### Calculated elastic constant C44, elastic constant C12 and elastic constant C13 of crystals that contain silver

Listed here are the elastic constant C44, elastic constant C12 and elastic constant C13 of 16 crystals that contain silver, as obtained from PBEsol calculations run in VASP 6.6.1. The mean atomic mass in the table is not a result of the calculations. It follows directly from the formula.

| crystal | structure | C44 (GPa) | C12 (GPa) | C13 (GPa) | mean atomic mass (u) |
|---|---|---|---|---|---|
| MgAg2C2O6 | R-3 | 0 | 78.45 | 70.86 | 32.73 |
| AlAgS2 | P3m1 | 24 | 52.69 | 58.46 | 49.74 |
| BeAg2SnS4 | I-42m | 29 | 60.62 | 61.15 | 58.96 |
| KAgMo2C2 | P-6m2 | 39 | 77.43 | 70.11 | 60.48 |
| AlAg | WC type | 34 | 81.99 | 77.33 | 67.43 |
| AlAg | R-3m | 42 | 79.19 | 72.92 | 67.43 |
| Ag3BrCl2 | I4/mmm | 5 | 53.68 | 44.08 | 79.07 |
| Ca3Ag3BiP2 | P-6 | 40 | 42.35 | 43.40 | 79.42 |
| LuZnAgP2 | P3m1 | 36 | 65.11 | 62.48 | 82.03 |
| In2Ni3Ag | P6/mmm | 41 | 111.09 | 70.26 | 85.60 |
| NaAg2IBr2 | P3m1 | 12 | 29.38 | 28.15 | 87.57 |
| Mg2AgPt | P4/mmm | 68 | 91.54 | 90.31 | 87.89 |
| CuAgSn | I4/mmm | 10 | 53.68 | 77.70 | 96.71 |
| CuAgSn2 | P-3m1 | 41 | 73.56 | 56.19 | 102.21 |
| Ag3Pt | I4/mmm | 69 | 129.86 | 139.52 | 129.67 |
| NiAgIr2 | P4/mmm | 120 | 227.72 | 211.86 | 137.75 |

In most cases, the crystals with a higher elastic constant C13 are also those with a higher elastic constant C12. The tendency does not hold for CuAgSn and KAgMo2C2. With 77.70 GPa against 70.11 GPa, CuAgSn has the higher elastic constant C13, but with 53.68 GPa against 77.43 GPa, its elastic constant C12 is lower. Of the crystals in the table, NiAgIr2 has the highest elastic constant C13 (211.86 GPa) and NaAg2IBr2 the lowest (28.15 GPa).